**Summary of maximum gap near the Fermi level and change in volume per atom in phosphorus-doped crystals**

For 12 phosphorus-doped crystals, maximum gap near the Fermi level and change in volume per atom were calculated with PBE in VASP and are tabulated below.

| crystal | crystal structure | defect | max. gap near the Fermi level (eV) | change in volume (%) |
|---|---|---|---|---|
| GaAs | zinc blende | P-doped, cell of 32 atoms | 0.24 | −0.8 |
| Si5Ge | P2/m | P-doped, cell of 24 atoms | 0.26 | −0.9 |
| Pb3TeSeS | P3m1 | P-doped, cell of 24 atoms | 0.47 | −2.6 |
| Cd5Te4Se | Cm | P-doped, cell of 30 atoms | 0.51 | −2.3 |
| Al4SbAs3 | R3m | P-doped, cell of 32 atoms | 0.60 | −0.8 |
| Al5SbAs4 | R3m | P-doped, cell of 30 atoms | 0.64 | −0.8 |
| AlGa4InN6 | P3m1 | P-doped, cell of 48 atoms | 0.76 | 2.8 |
| Zn3Cd2SeS4 | R3m | P-doped, cell of 30 atoms | 1.03 | 0.0 |
| Al4C3 | R-3m | P-doped, cell of 28 atoms | 1.12 | 5.0 |
| Mg2Cd2Te3Se | Amm2 | P-doped, cell of 32 atoms | 1.20 | −0.8 |
| Sr4Se3S | R-3m | P-doped, cell of 32 atoms | 1.64 | 0.6 |
| ZnS | zinc blende | P-doped, cell of 32 atoms | 1.85 | 0.1 |

Crystals whose change in volume per atom is larger tend to have a larger maximum gap near the Fermi level as well. Compared with P-doped Cd5Te4Se, P-doped GaAs has a larger change in volume per atom (−0.8 %, −2.3 %) and still a smaller maximum gap near the Fermi level (0.24 eV, 0.51 eV).